## Band gap and density of crystals that contain arsenic

The values in the following table are the band gap and density of 12 crystals that contain arsenic. I obtained them from r2SCAN+D3(BJ) calculations carried out in VASP 6.6.1. Mean atomic masses are taken from the formula of each crystal. They are not calculated results.

```
crystal	band gap (eV)	density (g/cm³)	mean atomic mass (u)
In2BiAs (P4mm)	0.00	7.726	128
AsTe (zinc blende)	0.00	4.800	101
CdSnAs2 (I-42d)	0.00	5.663	95
La2AsN (P4/mmm)	0.00	6.251	92
In4AsP3 (P-43m)	0.86	5.000	78
Cu4SnAs4 (P-43m)	0.00	6.174	75
ScIn2AsP2 (P-6m2)	0.00	4.125	69
SrBiAsS6 (P312)	0.23	4.102	63
Ga5As2P3 (R3m)	1.48	4.690	59
In2As3P4N3 (P3m1)	0.00	3.065	52
Al2AsP (P-4m2)	1.55	3.108	40
GaB5AsN5 (P1)	0.00	3.040	22
```

A higher density mostly goes with a higher mean atomic mass in this table. Compare Cu4SnAs4 and AsTe. Although the density of Cu4SnAs4 (6.174 g/cm³) is higher than that of AsTe (4.800 g/cm³), the mean atomic mass of Cu4SnAs4 (75 u) is lower than that of AsTe (101 u). I attribute the lower density of AsTe entirely to volume. Its atoms take up 35.0 Å³ each, while those of Cu4SnAs4 take up 20.1 Å³, so AsTe is less dense despite its heavier atoms.